Calculated densities of states near the Fermi level for crystals that contain silver

Below are 7 crystals that contain silver. Their densities of states near the Fermi level come from calculations with AM05, run in Quantum ESPRESSO. Before these calculations, each structure had been relaxed with r2SCAN. The mean atomic mass follows from the formula alone. No calculation of the crystal is needed for it.

| crystal | structure | mean atomic mass (u) | DOS within 0.2 eV of the Fermi level (states/eV per atom) |
|---|---|---|---|
| Ni3CuAg2Sn2 | Pmm2 | 86.60 | 0.53 |
| YMgAg | P-62m | 73.69 | 0.98 |
| TaAg3 | Cu3Au type | 126.14 | 1.79 |
| YAgSi | P-62m | 74.95 | 0.16 |
| YAgGe | P-62m | 89.80 | 0.15 |
| Zn2CuAg | P4/mmm | 75.54 | 0.25 |
| AgSn2As2 | R-3m | 99.03 | 0.35 |

The highest density of states near the Fermi level in this set belongs to TaAg3, and the lowest density of states near the Fermi level belongs to YAgGe. Their values are 1.79 states/eV per atom and 0.15 states/eV per atom. Put the mean atomic mass column next to the density of states near the Fermi level column and no pattern appears. In this set there is no clear link between them. Although YMgAg and YAgSi agree closely in mean atomic mass (73.69 u against 74.95 u), they differ clearly in density of states near the Fermi level. The values are 0.98 states/eV per atom and 0.16 states/eV per atom.